**Crystals that contain tin, calculated maximum atomic spin moment and density of states near the Fermi level**

All values in this table were calculated with PBE, using GPAW. It covers the maximum atomic spin moment and density of states near the Fermi level of 11 crystals that contain tin. It was not determined here whether each crystal could actually be produced. Some existed only as calculated structures.

```
crystal	structure	max. spin moment of an atom (μB)	DOS within 0.2 eV of the Fermi level (states/eV per atom)
MnNiGeSn	F-43m	3.6	0.89
Mn2FeSn	Heusler	2.8	0.55
CdFe3Sn	R3m	2.2	0.93
Mn6GeSn	P4/mmm	2.1	1.08
Mn3Fe3Sn2N2	P-4m2	2.0	0.84
Ta3Mn3Sn2	P-6m2	1.9	0.84
Mn6InSn	P-6m2	1.7	1.11
Mn3Sn	P6_3/mmc	1.7	0.85
Co6SiGeSn	P-6	1.1	1.03
Ba2VSnO6	P4/mmm	1.0	0.32
TiSn	P-3m1	0.7	0.95
```

Of all entries, Mn6InSn had the highest density of states near the Fermi level (1.11 states/eV per atom) and Ba2VSnO6 the lowest (0.32 states/eV per atom). The maximum atomic spin moment and the density of states near the Fermi level appeared unrelated for this set. The mean density of states near the Fermi level was 1.00 states/eV per atom among the 3 crystals that contain germanium and 0.80 states/eV per atom among the rest.